A table of lattice parameter a and elastic constant C12 for crystals of the NiAs type

Here we have 11 crystals of the NiAs type. For each one the table gives the lattice parameter a and elastic constant C12. These are calculated values, from PBEsol runs in the unnamed plane-wave code.

| crystal | a (Å) | C12 (GPa) |
|---|---|---|
| PdPb | 4.2458 | 91 |
| PtSb | 4.1734 | 122 |
| IrPb | 4.1325 | 113 |
| PdSb | 4.0889 | 115 |
| NiSb | 3.9136 | 105 |
| PdSi | 3.6496 | 164 |
| SmY | 3.5726 | 22 |
| SrO | 3.5213 | 69 |
| ZrSe | 3.4753 | 93 |
| ZrN | 3.1635 | 149 |
| WN | 2.8809 | 275 |

In this table, knowing the lattice parameter a of a crystal tells you little about its elastic constant C12. The two are not clearly linked. Here is a simple series: NiSb 105 GPa, PdSb 115 GPa, PtSb 122 GPa. Going down the group, the elastic constant C12 increases every time. Start with the extremes. WN has the highest elastic constant C12 in the table, at 275 GPa. SmY has the lowest, at 22 GPa.